For 11 crystals of 5 elements, the electronic permittivity, static permittivity, shear modulus and elastic constant C13 were calculated with PBEsol in VASP and are given in the table.

| crystal | structure | electronic relative permittivity | static relative permittivity | shear modulus (GPa) | C13 (GPa) |
|---|---|---|---|---|---|
| ScNbSiGeO8 | I-4m2 | 4.866 | 17.05 | 93.61 | 148.13 |
| ZrHfTiGeO8 | I-4 | 5.429 | 23.98 | 49.34 | 128.59 |
| LuScAlInO6 | R3 | 4.384 | 15.13 | 75.86 | 111.27 |
| LuYScAlO6 | R3 | 4.343 | 17.36 | 79.08 | 110.65 |
| YScAlInO6 | R3 | 4.490 | 16.28 | 80.32 | 94.99 |
| YAlGaInO6 | R3 | 4.403 | 16.23 | 82.89 | 88.22 |
| ZnCdSiGeO6 | R3 | 4.261 | 14.25 | 58.22 | 86.95 |
| LiTaNbAgO6 | R3 | 6.183 | 53.83 | 55.98 | 82.61 |
| CsCdCO3F | P-6m2 | 3.149 | 16.54 | 19.06 | 44.98 |
| Na2InH4ClO4 | P4/nmm | 2.611 | 8.96 | 12.69 | 25.37 |
| NaLiGeTeO6 | R3 | 3.300 | 8.82 | 34.31 | 8.50 |

The highest elastic constant C13 in the table is found for ScNbSiGeO8 (148.13 GPa), the lowest for NaLiGeTeO6 (8.50 GPa). The shear modulus mostly increases along with the elastic constant C13. This does not hold for ZrHfTiGeO8 and YAlGaInO6. The elastic constant C13 of ZrHfTiGeO8 is higher, 128.59 GPa against 88.22 GPa, while its shear modulus is lower, 49.34 GPa against 82.89 GPa. A mean elastic constant C13 of 116.26 GPa is found for the 4 crystals that contain scandium, compared with 66.46 GPa for the rest.